The table below lists the density of states near the Fermi level, mean nearest-neighbour distance and density of 14 crystals that contain titanium, all calculated with r2SCAN in VASP.

| crystal | structure | DOS within 0.2 eV of the Fermi level (states/eV per atom) | mean nearest-neighbour distance (Å) | density (g/cm³) |
|---|---|---|---|---|
| Ti3NbN4 | P4/mmm | 0.421 | 2.11 | 6.10 |
| Ti5Se3S | Cm | 0.717 | 2.54 | 5.28 |
| TiP | rock salt | 0.642 | 2.49 | 4.23 |
| TiMo2 | I4/mmm | 0.769 | 2.70 | 8.43 |
| TiPtSi2 | Pmn2_1 | 0.378 | 2.54 | 8.63 |
| TiNb4Ru5 | P4/mmm | 0.987 | 2.71 | 9.91 |
| Ti4Si3C | Fmmm | 0.450 | 2.48 | 4.28 |
| TiWSi4 | Cmmm | 0.342 | 2.62 | 6.96 |
| TiW2 | Fmmm | 0.923 | 2.71 | 14.51 |
| HfTiCN | P4/mmm | 0.295 | 2.20 | 9.47 |
| TiAl2W | Pmmm | 0.462 | 2.71 | 7.66 |
| Ti4AlAsC2 | P-6m2 | 0.539 | 2.29 | 4.84 |
| Ti3W | R-3m | 1.703 | 2.77 | 8.27 |
| Sc2TiInO6 | R3 | 0.353 | 2.06 | 4.91 |

Crystals with a larger mean nearest-neighbour distance mostly show a higher density of states near the Fermi level too, although not every pair need follow this. Compare TiWSi4 and Ti4AlAsC2. TiWSi4 has the larger mean nearest-neighbour distance, 2.62 Å against 2.29 Å, yet the density of states near the Fermi level of TiWSi4, at 0.342 states/eV per atom, is lower than the 0.539 states/eV per atom of Ti4AlAsC2. The density of states near the Fermi level is highest for Ti3W (1.703 states/eV per atom) and lowest for HfTiCN (0.295 states/eV per atom).